Using VASP 6.6.1 with r2SCAN+rVV10, the density of states near the Fermi level and work function were calculated for 14 films that contain silver, and the results are gathered in the table. All calculations start from structures that had already been relaxed with PBEsol.

| crystal | crystal structure | film | DOS within 0.2 eV of the Fermi level (states/eV per atom) | work function (eV) |
|---|---|---|---|---|
| Ti4CuAg(110) | P4/mmm | 8.2 Å | 1.34 | 4.096 |
| ScAg(110) | CsCl type | 14.4 Å | 0.89 | 3.805 |
| AgW3(010) | Cmmm | 6.6 Å | 0.82 | 4.857 |
| AgPt3(111) | Cu3Au type | 9.1 Å | 0.79 | 5.367 |
| Ag2Pt4Mo3(001) | – | 12 Å, Ag at the surface | 0.69 | 4.686 |
| Al2NiAg(11-20) | R-3m | 4.2 Å | 0.66 | 4.516 |
| TiAl5AgW2(010) | Fmm2 | 13.5 Å | 0.62 | 4.523 |
| CoAg2Sn2(11-20) | P-6m2 | 8.8 Å | 0.58 | 4.534 |
| ScAgGe(10-10) | – | 8 Å, Ag at the surface | 0.50 | 3.850 |
| ScZnAg2(110) | – | 10 Å, Zn at the surface | 0.47 | 4.138 |
| LiScAg2(110) | – | 10 Å, Li at the surface | 0.47 | 3.386 |
| InAg(100) | – | 7 Å, In at the surface | 0.36 | 4.305 |
| Zn2AgAu(110) | Heusler | 6.6 Å | 0.34 | 4.744 |
| AlAgAu(11-20) | R3m | 5.9 Å | 0.27 | 4.356 |

Knowing the work function of a crystal here tells us little about its density of states near the Fermi level. Although Ti4CuAg(110) and ScZnAg2(110) are almost identical in work function (4.096 eV versus 4.138 eV), they differ noticeably in density of states near the Fermi level (1.34 states/eV per atom versus 0.47 states/eV per atom).